**Computed electron affinity and ionisation energy for films that contain oxygen**

The table lists the electron affinity and ionisation energy of 15 films that contain oxygen. All values come from calculations with PBE in GPAW.

```
crystal,crystal structure,film,electron affinity (eV),ionisation energy (eV)
SrO(001),rock salt,13.0 Å,1.2,3.60
SrCuO2(001),Cmcm,8.0 Å,3.4,3.95
Bi2SeO2(100),I4/mmm,7.9 Å,3.5,4.93
SrCO3(001),Pnma,4.3 Å,1.3,4.93
Mg5ZnO6(10-10),P31m,14.9 Å,2.8,5.55
Ta2O5(010),Cmmm,19.7 Å,4.6,5.61
MgZn3O4(010),Cm,6.6 Å,4.1,5.93
ScAlO3(001),C2/m,6.4 Å,2.3,6.25
ScGaO3(100),Pnma,10.8 Å,3.9,6.40
TiSnO4(100),I-4m2,5.8 Å,4.3,6.41
NbSi2BiO8(100),I-4m2,6.9 Å,4.6,6.63
ZnSnO3(0001),R-3,14.3 Å,5.2,6.88
NbBiO4(010),P2/c,11.5 Å,4.6,6.98
NbVO5(100),Pmn2_1,3.7 Å,4.7,7.04
ZnSO4(100),I-4,5.0 Å,3.9,8.21
```

Crystals with a higher ionisation energy tend to have a larger electron affinity as well, though not in every case. One exception involves ZnSO4(100) and Ta2O5(010). The ionisation energy of ZnSO4(100) (8.21 eV) exceeds that of Ta2O5(010) (5.61 eV), while its electron affinity (3.9 eV) is smaller than that of Ta2O5(010) (4.6 eV). A mean ionisation energy of 4.16 eV holds for the 3 crystals that contain strontium, against 6.40 eV for the rest. At 8.21 eV, the ionisation energy of ZnSO4(100) is the highest in the table. The lowest ionisation energy belongs to SrO(001), with 3.60 eV. Mg5ZnO6(10-10) and Ta2O5(010) have nearly the same ionisation energy (5.55 eV and 5.61 eV) but clearly different electron affinities (2.8 eV and 4.6 eV).